What follows is a table of 11 sheets that contain sulfur together with their layer spacing, interlayer binding energy, mean nearest-neighbour distance and band gap. The values are not measured but calculated, using PBE+D3(BJ) as implemented in GPAW.

| crystal | form | layer spacing (Å) | binding energy of the two layers (J/m²) | mean nearest-neighbour distance (Å) | band gap (eV) |
|---|---|---|---|---|---|
| VS2 | turned 180°, S over V | 5.8611 | 0.54 | 2.349 | 0.000 |
| HfTeS | parallel, Te over S | 6.8749 | 0.28 | 2.653 | 0.000 |
| Ta2SiS2 | parallel, S over S | 9.1861 | 0.39 | 2.503 | 0.000 |
| TaS2 | parallel, S over Ta | 5.9692 | 0.51 | 2.469 | 0.000 |
| TiS2 | parallel, S over S | 6.1343 | 0.34 | 2.413 | 0.000 |
| Pt2TeS | parallel, S over Pt | 6.8404 | 0.68 | 2.465 | 0.000 |
| ZnAl2S4 | parallel, S over a deeper S | 11.8397 | 0.70 | 2.280 | 0.000 |
| NbS2 | turned 180°, S over S | 6.3839 | 0.38 | 2.467 | 0.000 |
| MoSeS | parallel, S over Se | 6.8257 | 0.35 | 2.446 | 0.989 |
| MoS2 | parallel, S over S | 6.6619 | 0.33 | 2.401 | 1.545 |
| Ga2SeS | parallel, Se over S | 8.4865 | 0.19 | 2.419 | 1.798 |

As far as this set of crystals is concerned, the band gap gives no clear indication of the layer spacing.